Results for the band gap and formation energy of crystals of space group Pmm2 that contain oxygen

Calculations with PBEsol in Quantum ESPRESSO gave the band gap and formation energy for 15 crystals of space group Pmm2 that contain oxygen, which are tabulated below. The mean atomic mass in the table was obtained directly from the formula and not from the calculations.

| crystal | mean atomic mass (u) | band gap (eV) | formation energy (eV/atom) |
|---|---|---|---|
| ZrHfSe2O2 | 77 | 0.7 | -2.2189 |
| KNaHf4Bi2O12 | 69 | 3.4 | -2.7201 |
| Hf3NbO8 | 63 | 0.0 | -3.2920 |
| Zr2InAuO6 | 59 | 0.8 | -2.1689 |
| LiHf2GaO6 | 53 | 1.7 | -2.5377 |
| W3MoO12 | 52 | 0.3 | -2.1300 |
| InCuSn2O6 | 51 | 0.0 | -1.2074 |
| LiScHf2O6 | 50 | 3.4 | -3.1697 |
| LiZr2BiO6 | 49 | 2.6 | -2.6058 |
| SrMgHfTiO6 | 43 | 2.7 | -3.1205 |
| Zr2NbGeO8 | 40 | 0.0 | -2.7275 |
| Li2TaNbO6 | 38 | 1.9 | -2.6336 |
| Ca2TiNbO6 | 32 | 0.0 | -3.0431 |
| Ca3ZnO4 | 31 | 1.8 | -2.5333 |
| Ti3NbO8 | 30 | 0.0 | -2.9511 |

A mean band gap of 2.4 eV was found for the 4 crystals that contain lithium, and one of 0.9 eV for the rest. Within this set of crystals, the mean atomic mass showed no clear dependence on the band gap. As is common for PBEsol, the calculated band gaps were expected to fall below measured values.